### Films that contain silicon: calculated electron affinity and surface energy relative to the bulk and H2

The table below lists the electron affinity and surface energy relative to the bulk and H2 of 7 films that contain silicon, all of which were calculated with PBE in CP2K.

| crystal | crystal structure | film | electron affinity (eV) | surface energy against bulk and H2 (J/m²) |
|---|---|---|---|---|
| SiGe(100) | Pmma | 9.9 Å, H-capped | 3.13 | 0.204 |
| SiGe2Sn(001) | C2/m | 14.2 Å, H-capped | 4.10 | 0.521 |
| SiC(10-10) | wurtzite | 13.4 Å, H-capped | 2.22 | -0.058 |
| Si4Ge(100) | C2/m | 16.9 Å, H-capped | 3.66 | 0.211 |
| Si5Ge(010) | Imm2 | 5.8 Å, H-capped | 3.10 | 0.089 |
| Si3Sn(11-20) | R3m | 4.1 Å, H-capped | 2.98 | 0.115 |
| SiGe5(11-20) | P3m1 | 8.1 Å, H-capped | 3.50 | 0.308 |

As the electron affinity becomes larger, the surface energy relative to the bulk and H2 generally becomes higher as well, though a few crystals may depart from this pattern. This tendency does not hold everywhere. Si4Ge(100) has a larger electron affinity than SiGe5(11-20) (3.66 eV against 3.50 eV), yet its surface energy relative to the bulk and H2 of 0.211 J/m² is lower than the 0.308 J/m² of SiGe5(11-20). Among these crystals, SiGe2Sn(001) has the largest electron affinity, at 4.10 eV, while SiC(10-10) has the smallest, at 2.22 eV.